Mean nearest-neighbour distance, electron affinity and band gap across films that contain phosphorus

For 19 films that contain phosphorus we have calculated the mean nearest-neighbour distance, electron affinity and band gap with r2SCAN, using the unnamed plane-wave code, and the results are collected in the following table.

| crystal | crystal structure | film | mean nearest-neighbour distance (Å) | electron affinity (eV) | band gap (eV) |
|---|---|---|---|---|---|
| NaSnP(11-20) | P6_3mc | 7.9 Å | 2.64 | 2.6 | 1.20 |
| InHgPSe(11-20) | R3m | 12.6 Å | 2.52 | 4.6 | 1.01 |
| In5AsP4(11-20) | R3m | 4.2 Å | 2.50 | 3.5 | 2.06 |
| SrCaZn4P4(010) | C2/m | 8.0 Å | 2.49 | 2.6 | 1.62 |
| Nb2AsP(010) | Imm2 | 3.4 Å | 2.44 | 4.8 | 0.17 |
| LiZnP(110) | – | 14 Å, Li at the surface | 2.44 | 2.8 | 1.42 |
| Al3As2P(11-20) | P3m1 | 9.9 Å | 2.39 | 4.5 | 1.23 |
| Ga2InAs2P(11-20) | P3m1 | 4.1 Å | 2.38 | 3.5 | 2.00 |
| Al2Ga2AsP3(010) | Cm | 9.8 Å | 2.35 | 4.4 | 1.26 |
| Ag3PSe4(100) | Pmn2_1 | 3.9 Å | 2.35 | 4.0 | 1.54 |
| GaP(110) | zinc blende | 9.6 Å | 2.34 | 4.3 | 1.25 |
| Al2GaP3(11-20) | P3m1 | 5.8 Å | 2.33 | 5.0 | 0.74 |
| AlGa4P5(100) | Imm2 | 7.8 Å | 2.33 | 4.1 | 1.59 |
| GaAlP2(110) | Pmc2_1 | 10.0 Å | 2.31 | 3.8 | 1.90 |
| Be5Sn5Sb4P6(110) | – | 10 Å, Sb at the surface | 2.28 | 4.2 | 0.60 |
| MgSiP2(110) | I-42d | 4.1 Å | 2.22 | 4.2 | 1.68 |
| Ga2PN(11-20) | P3m1 | 5.3 Å | 2.00 | 4.3 | 1.33 |
| Ca2PN3(001) | Cmce | 11.2 Å | 1.88 | 1.3 | 2.93 |
| Ba2CuP2O8(001) | C2/m | 6.6 Å | 1.73 | 4.0 | 1.42 |

The band gap is largest for Ca2PN3(001), where it reaches 2.93 eV, and smallest for Nb2AsP(010), where it comes to 0.17 eV. On the whole, crystals with a larger band gap tend to have a smaller electron affinity, although the trend is not without exceptions. Looking closely, MgSiP2(110) and NaSnP(11-20) do not fit the pattern. The band gap is 1.68 eV for MgSiP2(110) and 1.20 eV for NaSnP(11-20), while the electron affinity is 4.2 eV for MgSiP2(110) and 2.6 eV for NaSnP(11-20), so the electron affinity of MgSiP2(110) is larger.